**Minimum direct gap and effective electron mass calculated for crystals of four elements**

The minimum direct gap and effective electron mass shown here were obtained from LDA (VWN) calculations in FLEUR for 13 crystals of four elements. All crystals had first been relaxed with PBEsol, and these structures were then used for the calculations.

```
crystal      structure  minimum direct gap (eV)  electron mass (mₑ)
Cs2LiGaCl6       Fm-3m                    2.374               0.474
YScGaN3           Imm2                    1.525               0.344
Cs2Ca2BrCl5       Cmmm                    4.807               0.364
MgZnCdO3          P3m1                    1.088               0.203
K2Ca2BrCl5        Cmmm                    4.176               0.434
CdPbSeS            R3m                    0.794               0.205
KTiCuN2          P-4m2                    1.287               0.455
ScGaCu2O4        P-3m1                    1.534               0.473
ZrHf2SnO8         C2/m                    2.354               1.249
YScInN3           Imm2                    1.429               0.381
Sc2AlInN4         R-3m                    1.995               0.523
Ba2ZrPbO6       P4/mmm                    0.859               0.206
ZnCdSeS           Pmm2                    0.768               0.089
```

When the crystals were compared, those with a larger minimum direct gap mostly also had a larger effective electron mass. Cs2Ca2BrCl5 and ScGaCu2O4 went against this. With 4.807 eV, Cs2Ca2BrCl5 had a larger minimum direct gap than ScGaCu2O4, which had 1.534 eV. Even so, the effective electron mass of Cs2Ca2BrCl5, 0.364 mₑ, was smaller than that of ScGaCu2O4, 0.473 mₑ. For the 3 crystals that contain chlorine, the mean minimum direct gap came to 3.786 eV, compared with 1.363 eV for all the others.